The following table contains calculated values: the substitution energy and gap between filled and empty levels of 12 point defects in crystals that contain titanium, obtained with r2SCAN in the unnamed code.

```
crystal     crystal structure                      defect  substitution energy (eV)  gap between filled and empty levels (eV)
PbTiO3                   P4mm  Li-doped, cell of 30 atoms                     8.448                                      0.00
SrCaTi2O6               I-42m  Bi-doped, cell of 40 atoms                     5.934                                      0.00
CaTiO3                   Pnma  Ta-doped, cell of 40 atoms                     0.841                                      0.00
SrTiO3                 I4/mcm   N-doped, cell of 40 atoms                     5.568                                      0.00
Mg2TiGeO6                  R3  Ga-doped, cell of 40 atoms                     1.896                                      0.00
Ti2MnNiO6                  R3  Au-doped, cell of 40 atoms                     3.833                                      0.00
Ti3Ga                P6_3/mmc  Al-doped, cell of 24 atoms                     0.208                                      0.00
TiO2                     Pnma   P-doped, cell of 24 atoms                     6.880                                      0.24
ZrTi2Pb3O9               Cmm2  Sb-doped, cell of 30 atoms                     7.051                                      0.25
Li2TiF6              P4_2/mnm  Bi-doped, cell of 36 atoms                     8.224                                      0.35
Sr3Ti2O7               I4/mmm  Se-doped, cell of 48 atoms                     5.508                                      1.73
SrHfTiPbO6               Pmm2  Zr-doped, cell of 40 atoms                     0.282                                      2.81
```

The substitution energy is highest for Li-doped PbTiO3, at 8.448 eV, and lowest for Al-doped Ti3Ga, at 0.208 eV. The substitution energy does not follow the gap between filled and empty levels in any evident way here.

The energies listed are for neutral defects, where atoms are exchanged with the pure elements.